### Calculated electron affinity and band gap of sheets that contain molybdenum

The table below lists the calculated electron affinity and band gap of 6 sheets that contain molybdenum. All values were obtained with optB88-vdW in VASP. The calculations start from structures that had already been relaxed with PBE+D3(BJ).

```
crystal,form,electron affinity (eV),band gap (eV)
WMoTe2Se2,single layer,3.83,1.30
MoS2,"turned 180°, S over a hollow",4.42,1.26
WMoS4,2 layers,4.43,1.19
Mo2SeS3,2 layers,4.19,1.04
WMoSe4,3 layers,4.21,0.96
MoSeS,2 layers,3.96,0.89
```

The data give no clear sign that the electron affinity depends on the band gap in this set. Among these crystals, WMoTe2Se2 has the largest band gap at 1.30 eV, while MoSeS has the smallest at 0.89 eV.